The following table holds 18 crystals that contain indium. For each of them the Debye temperature, longitudinal speed of sound and elastic constant C11 were calculated with PBEsol, and the program used was the unnamed code.

```json
[
  {"crystal": "GaInCdTe4", "structure": "I-4", "elastic Debye temperature (K)": 173.31, "longitudinal speed of sound (km/s)": 2.94, "C11 (GPa)": 42.87},
  {"crystal": "InHgPSe", "structure": "R3m", "elastic Debye temperature (K)": 206.01, "longitudinal speed of sound (km/s)": 3.67, "C11 (GPa)": 91.07},
  {"crystal": "La3InO", "structure": "Pm-3m", "elastic Debye temperature (K)": 265.17, "longitudinal speed of sound (km/s)": 4.18, "C11 (GPa)": 134.10},
  {"crystal": "InNiSb", "structure": "half-Heusler", "elastic Debye temperature (K)": 262.58, "longitudinal speed of sound (km/s)": 4.20, "C11 (GPa)": 157.54},
  {"crystal": "La3InN", "structure": "Pm-3m", "elastic Debye temperature (K)": 284.27, "longitudinal speed of sound (km/s)": 4.36, "C11 (GPa)": 142.43},
  {"crystal": "Ga2In5P7", "structure": "R3m", "elastic Debye temperature (K)": 320.47, "longitudinal speed of sound (km/s)": 5.05, "C11 (GPa)": 122.89},
  {"crystal": "InNi2Cu", "structure": "I4/mmm", "elastic Debye temperature (K)": 359.56, "longitudinal speed of sound (km/s)": 5.07, "C11 (GPa)": 223.70},
  {"crystal": "GaIn2P3", "structure": "P3m1", "elastic Debye temperature (K)": 326.12, "longitudinal speed of sound (km/s)": 5.10, "C11 (GPa)": 124.31},
  {"crystal": "ZrInNi2", "structure": "P6_3/mmc", "elastic Debye temperature (K)": 350.13, "longitudinal speed of sound (km/s)": 5.19, "C11 (GPa)": 242.51},
  {"crystal": "InNi2Cu", "structure": "P4/mmm", "elastic Debye temperature (K)": 387.89, "longitudinal speed of sound (km/s)": 5.21, "C11 (GPa)": 231.58},
  {"crystal": "ScIn5N6", "structure": "P31m", "elastic Debye temperature (K)": 378.74, "longitudinal speed of sound (km/s)": 5.67, "C11 (GPa)": 212.21},
  {"crystal": "NbMnInCo", "structure": "F-43m", "elastic Debye temperature (K)": 427.86, "longitudinal speed of sound (km/s)": 5.86, "C11 (GPa)": 312.51},
  {"crystal": "Ti4InSnC2", "structure": "P-6m2", "elastic Debye temperature (K)": 545.24, "longitudinal speed of sound (km/s)": 6.66, "C11 (GPa)": 295.65},
  {"crystal": "YScIn2N4", "structure": "R-3m", "elastic Debye temperature (K)": 531.64, "longitudinal speed of sound (km/s)": 6.71, "C11 (GPa)": 350.88},
  {"crystal": "AlGa3In2N6", "structure": "P31m", "elastic Debye temperature (K)": 535.41, "longitudinal speed of sound (km/s)": 6.81, "C11 (GPa)": 290.19},
  {"crystal": "InAlN2", "structure": "P3m1", "elastic Debye temperature (K)": 515.48, "longitudinal speed of sound (km/s)": 6.87, "C11 (GPa)": 262.27},
  {"crystal": "ScAl2InN4", "structure": "P3m1", "elastic Debye temperature (K)": 541.03, "longitudinal speed of sound (km/s)": 7.48, "C11 (GPa)": 265.47},
  {"crystal": "Sc2AlIn2N5", "structure": "R3m", "elastic Debye temperature (K)": 644.32, "longitudinal speed of sound (km/s)": 7.64, "C11 (GPa)": 389.93}
]
```

On the whole, the longitudinal speed of sound is higher where the Debye temperature is higher, although this is a tendency and not a strict rule. Ti4InSnC2 and InAlN2 go against the tendency. Although the Debye temperature of Ti4InSnC2 is higher (545.24 K versus 515.48 K), its longitudinal speed of sound is lower than that of InAlN2 (6.66 km/s versus 6.87 km/s).

The longitudinal speed of sound is highest for Sc2AlIn2N5, at 7.64 km/s, and lowest for GaInCdTe4, at 2.94 km/s. Averaged over the 4 crystals that contain aluminium, the longitudinal speed of sound is 7.20 km/s, compared with 4.99 km/s for the remaining crystals.